# The change in volume per atom and maximum gap near the Fermi level of hafnium-doped crystals

The table below lists the change in volume per atom and maximum gap near the Fermi level of 8 hafnium-doped crystals, all calculated with PBEsol in VASP 6.6.1.

```
crystal    crystal structure                      defect  change in volume (%)  max. gap near the Fermi level (eV)
SrTiO3                I4/mcm  Hf-doped, cell of 40 atoms                 2.062                                 2.1
ScNbSi2O8              I-4m2  Hf-doped, cell of 48 atoms                 1.020                                 2.9
NbAlO4                  C2/m  Hf-doped, cell of 36 atoms                 0.973                                 3.4
NaScO2                  R-3m  Hf-doped, cell of 28 atoms                 0.424                                 4.0
ZnIn4CdS8              I-4m2  Hf-doped, cell of 28 atoms                 0.063                                 1.2
InP              zinc blende  Hf-doped, cell of 32 atoms                -0.063                                 0.9
ZrSiC2                   R3m  Hf-doped, cell of 28 atoms                -0.216                                 1.1
KLaO2                   R-3m  Hf-doped, cell of 28 atoms                -3.830                                 3.7
```

Of the crystals in the table, Hf-doped NaScO2 has the largest maximum gap near the Fermi level (4.0 eV) and Hf-doped InP has the smallest maximum gap near the Fermi level (0.9 eV). The change in volume per atom and the maximum gap near the Fermi level do not appear to be related in any obvious way here. The 5 crystals that contain oxygen have a mean maximum gap near the Fermi level of 3.2 eV, whereas the others have a mean of 1.1 eV.